# Crystals that contain selenium: densities of states near the Fermi level

The calculations used MS2 as implemented in GPAW 26.7.0. They were carried out for 8 crystals that contain selenium. The table gives the resulting densities of states near the Fermi level. Each crystal structure was first relaxed with r2SCAN. The present values were calculated afterwards. The mean atomic mass was taken from the formula. The calculations do not affect it.

```
crystal              mean atomic mass (u)  DOS within 0.2 eV of the Fermi level (states/eV per atom)
As2SeO2 (I4/mmm)                    52.16                                                       0.06
Cu2GeSe3 (Imm2)                     72.77                                                       0.13
ZnAu2GeSe2S2 (Fmm2)                 94.25                                                       0.05
InSe (NiAs type)                    96.90                                                       0.36
GaHgSe2 (R-3m)                     107.06                                                       0.20
Cd2TeSe (P4/mmm)                   107.85                                                       0.31
TlSe (rock salt)                   141.68                                                       0.55
PtPb3TeSe3 (P4/mmm)                147.65                                                       0.35
```

Sorted by density of states near the Fermi level, the table starts with ZnAu2GeSe2S2 at 0.05 states/eV per atom. It ends with TlSe at 0.55 states/eV per atom. Crystals with a higher density of states near the Fermi level mostly have a higher mean atomic mass as well. Compare InSe with Cd2TeSe. InSe has the higher density of states near the Fermi level of the two, 0.36 states/eV per atom against 0.31 states/eV per atom. Its mean atomic mass is still lower, 96.90 u against 107.85 u. This pair is an exception.